For 8 crystals that contain vanadium, the bulk modulus and Young's modulus were calculated with PET-OMat-S in UPET. The values are given below. The mean atomic mass requires no calculation beyond the formula.

| crystal | structure | mean atomic mass (u) | bulk modulus (GPa) | Young's modulus (GPa) |
|---|---|---|---|---|
| NbV2IrO8 | C2/m | 42.92 | 212.01 | 249.7 |
| TaNbVC3 | C2/m | 60.14 | 289.94 | 449.9 |
| VNi3 | Pmmn | 56.76 | 203.98 | 233.1 |
| VAl3O6 | R3 | 22.79 | 217.70 | 290.4 |
| VPtSiGe | Pm | 86.68 | 146.02 | 167.2 |
| HfVN2 | P-6 | 64.36 | 246.58 | 321.1 |
| VWO4 | P2_1/c | 49.80 | 205.29 | 246.7 |
| Ta2NbV2C5 | Immm | 61.67 | 292.08 | 446.3 |

Where the bulk modulus is higher, the Young's modulus is mostly higher too. An exception is Ta2NbV2C5: its bulk modulus is higher than that of TaNbVC3 (292.08 GPa against 289.94 GPa), yet its Young's modulus is lower (446.3 GPa against 449.9 GPa). The bulk modulus ranges from 146.02 GPa for VPtSiGe to 292.08 GPa for Ta2NbV2C5. The 3 crystals that contain niobium have a mean bulk modulus of 264.68 GPa, the others one of 203.91 GPa.